### Calculated values of volume per atom, density and density of states near the Fermi level for crystals of space group R-3m that contain silver

We calculated the volume per atom, density and density of states near the Fermi level of 12 crystals of space group R-3m that contain silver with LDA in SIESTA 5.4.2. The table reports the results. The formula alone fixes the mean atomic mass listed in the table.

```
crystal     volume per atom (Å³)  density (g/cm³)  DOS within 0.2 eV of the Fermi level (states/eV per atom)  mean atomic mass (u)
Ag3Au2                    16.397           14.533                                                        0.3                143.51
Ag                        16.014           11.185                                                        0.3                107.87
MgAg                      17.387            6.312                                                        0.3                 66.09
AlAg                      15.819            7.078                                                        0.3                 67.43
AgSn2As2                  22.618            7.270                                                        0.4                 99.03
Al4AgRhRu2                13.372            8.085                                                        0.4                 65.11
Al4CoAgRu2                12.946            7.646                                                        0.4                 59.61
AgAuO2                    14.638            9.553                                                        0.5                 84.21
Al4NiAgRu2                13.107            7.548                                                        0.5                 59.58
Al4AgPtRu2                13.649            9.322                                                        0.6                 76.63
ZrAg                      18.586            8.894                                                        1.0                 99.55
Nb2AgRu3                  15.420           10.713                                                        1.6                 99.48
```

The volume per atom broadly follows the mean atomic mass. The tendency does not hold for Nb2AgRu3 and MgAg. Although the mean atomic mass is higher for Nb2AgRu3, at 99.48 u compared with 66.09 u, its volume per atom of 15.420 Å³ is smaller than the 17.387 Å³ of MgAg. The comparison of Ag3Au2 and AgSn2As2 likewise runs against the tendency. Ag3Au2 has a mean atomic mass of 143.51 u, which is higher than the 99.03 u of AgSn2As2. Its volume per atom of 16.397 Å³ is nevertheless smaller than the 22.618 Å³ of AgSn2As2. With a mean atomic mass of 99.03 u, AgSn2As2 is close to Nb2AgRu3 at 99.48 u. Its volume per atom of 22.618 Å³, however, lies well apart from the 15.420 Å³ of Nb2AgRu3. The volume per atom is largest for AgSn2As2 (22.618 Å³). It is smallest for Al4CoAgRu2 (12.946 Å³). A mean volume per atom of 13.699 Å³ holds for the 5 crystals that contain ruthenium. The rest have a mean of 17.351 Å³.

LDA tends to underestimate volumes slightly. It therefore tends to overestimate densities slightly.